# Minimum optical phonon frequency, density and maximum zone-centre phonon frequency without LO shift in crystals that contain aluminium

Here are 7 crystals that contain aluminium, each with its minimum optical phonon frequency, density and maximum zone-centre phonon frequency without LO shift. None of these numbers is measured. They come from r2SCAN+rVV10 calculations that I ran in the unnamed code.

<table>
<tr><th>crystal</th><th>structure</th><th>min. optical phonon at Γ (cm⁻¹)</th><th>density (g/cm³)</th><th>max. phonon at Γ, no LO shift (cm⁻¹)</th></tr>
<tr><td>Al4Se3S</td><td>P3m1</td><td>21.46</td><td>3.2</td><td>471.49</td></tr>
<tr><td>AlIn2Sb3</td><td>P3m1</td><td>31.45</td><td>5.3</td><td>315.25</td></tr>
<tr><td>AlGaSbAs</td><td>R3m</td><td>58.60</td><td>4.8</td><td>328.10</td></tr>
<tr><td>ScAlGa2O6</td><td>P-6m2</td><td>59.43</td><td>4.9</td><td>846.20</td></tr>
<tr><td>AlGaCu2O4</td><td>P-3m1</td><td>62.04</td><td>5.8</td><td>800.77</td></tr>
<tr><td>Al3As2P</td><td>Imm2</td><td>101.94</td><td>3.3</td><td>425.45</td></tr>
<tr><td>Al2O3</td><td>C2/m</td><td>198.48</td><td>3.6</td><td>847.56</td></tr>
</table>

The density tells me little about the maximum zone-centre phonon frequency without LO shift here. The two do not seem to be related in any clear way. AlGaCu2O4 has the highest density here (5.8 g/cm³), while Al4Se3S sits at the other end with 3.2 g/cm³.